# Electron affinity and minimum direct gap in films with (110) faces from calculations

For 8 films with (110) faces, the electron affinity and minimum direct gap were calculated with RPBE. The calculations were done in PySCF. The table shows the results. These calculations start from structures that had already been relaxed with PBEsol.

| crystal | crystal structure | film | electron affinity (eV) | minimum direct gap (eV) |
|---|---|---|---|---|
| Cs3I2Br(110) | P4/mmm | 6.3 Å | 1.3 | 3.8 |
| LiI(110) | rock salt | 6.3 Å | 2.2 | 3.3 |
| Zn2TeSe(110) | – | 8 Å, Te at the surface | 3.0 | 1.9 |
| ZnSe(110) | – | 8 Å, Se at the surface | 3.4 | 2.2 |
| LiAgCl2(110) | P4/mmm | 10.7 Å | 3.4 | 2.9 |
| AlSb(110) | zinc blende | 4.4 Å | 3.7 | 1.7 |
| InP(110) | – | 8 Å, P at the surface | 3.8 | 1.4 |
| CdSe(110) | zinc blende | 12.9 Å | 4.2 | 1.4 |

Crystals with a larger minimum direct gap tend to have a smaller electron affinity. This is a general trend and not a strict rule. One exception can be seen when LiAgCl2(110) is compared with Zn2TeSe(110). LiAgCl2(110) has the larger minimum direct gap, 2.9 eV against 1.9 eV. But its electron affinity is larger, 3.4 eV against 3.0 eV. Among these crystals, the electron affinity is largest for CdSe(110), with 4.2 eV. It is smallest for Cs3I2Br(110), with 1.3 eV.